# Substitution energy and maximum gap near the Fermi level of silicon-doped crystals that contain arsenic

Below are 14 silicon-doped crystals that contain arsenic with their substitution energy and maximum gap near the Fermi level, all computed with PBEsol using Quantum ESPRESSO.

```
crystal      crystal structure                                                               defect  substitution energy (eV)  max. gap near the Fermi level (eV)
Al6SbAsP4                   Cm                                           Si-doped, cell of 36 atoms                       2.0                               0.855
Ga2In2AsP3                 R3m                                           Si-doped, cell of 32 atoms                       1.3                               0.294
AlGaSbAs                   R3m                                           Si-doped, cell of 28 atoms                       1.3                               0.421
Ag3AsS3                    R3c                                           Si-doped, cell of 28 atoms                       0.0                               0.618
Al5GaAs6                  P3m1                                           Si-doped, cell of 48 atoms                       1.2                               0.703
Al4GaAs5                  Imm2                                           Si-doped, cell of 30 atoms                       1.8                               1.104
Al2Ga2SbAs3                 C2                                           Si-doped, cell of 32 atoms                       1.5                               0.573
AlGa2As3                 I-4m2  Si-doped, −1.2% biaxial strain in the (001) plane, cell of 30 atoms                       1.4                               0.775
Na3AsSe3                 P2_13                                           Si-doped, cell of 28 atoms                       0.1                               0.603
K2SnAs2S6                  P-3                                           Si-doped, cell of 33 atoms                       0.3                               0.894
Ga2AsP                     R3m                                           Si-doped, cell of 32 atoms                       1.3                               0.748
Al3SbAs2                  Imm2                                           Si-doped, cell of 30 atoms                       1.1                               0.729
MgGeAs2                  I-42d                                           Si-doped, cell of 32 atoms                      -0.2                               0.760
Al7Sb3As2P2                R3m                                           Si-doped, cell of 42 atoms                       1.8                               0.602
```

A plot of substitution energy against maximum gap near the Fermi level for these crystals would show scatter rather than a trend. Si-doped AlGa2As3 and Si-doped MgGeAs2 have nearly the same maximum gap near the Fermi level (0.775 eV and 0.760 eV) but clearly different substitution energies (1.4 eV and -0.2 eV). Of all entries, Si-doped Al4GaAs5 reaches the largest maximum gap near the Fermi level, 1.104 eV, while Si-doped Ga2In2AsP3 has the smallest maximum gap near the Fermi level, 0.294 eV.

Defect energies are given for neutral defects, with atoms exchanged with the pure elements.